This table holds band gap, formation energy, density and effective electron mass of 8 crystals of three elements. Each value is a PBE result from ABINIT.

```
crystal   structure  band gap (eV)  formation energy (eV/atom)  density (g/cm³)  electron mass (mₑ)
GaIn3O6          R3          1.162                     -1.5420            6.840               0.150
ZrGeO4         Cmmm          1.304                     -2.3891            5.518               0.358
Al3As2P        P3m1          1.425                     -0.5327            3.207               0.332
YInN2          R-3m          1.436                     -0.7181            6.942               0.168
Si2P2O       Cmc2_1          1.494                     -0.7845            2.345               0.470
AlInO3          R3c          2.309                     -2.1830            5.986               0.279
Na5Li3O4      P-43m          2.538                     -1.2981            2.185               0.400
ZrGeO4       P4/nbm          3.499                     -2.4682            5.969               1.146
```

The table shows a tendency: a higher density goes mostly with a smaller effective electron mass. ZrGeO4 (P4/nbm) and Al3As2P go against this. ZrGeO4 (P4/nbm) has the higher density (5.969 g/cm³ against 3.207 g/cm³), yet its effective electron mass is larger: 1.146 mₑ against 0.332 mₑ. The density ranges from 2.185 g/cm³ for Na5Li3O4 to 6.942 g/cm³ for YInN2. Mean density: 6.589 g/cm³ for the 3 crystals that contain indium, 3.845 g/cm³ for the others.